Table: volume per atom and density, elemental crystals

Calculated volume per atom and density for 6 elemental crystals (LDA, the unnamed code).

| crystal | volume per atom (Å³) | density (g/cm³) |
|---|---|---|
| I (Pm-3m) | 37.38 | 5.638 |
| Sb (Pm-3n) | 26.20 | 7.717 |
| Mg (Pm-3m) | 25.89 | 1.559 |
| Pt (diamond) | 22.53 | 14.377 |
| Zn (bcc) | 13.65 | 7.954 |
| B (hcp) | 8.64 | 2.078 |

The largest volume per atom in the table is that of I (37.38 Å³), the smallest that of B (8.64 Å³). Plotted against the volume per atom, the density would show no clear pattern for these entries. Density follows from mean atomic mass divided by volume per atom. With mass in u and volume in Å³, multiply by 1.6605 for g/cm³. Similar volume per atom, different density: Sb has 26.20 Å³ and 7.717 g/cm³, Mg has 25.89 Å³ and 1.559 g/cm³.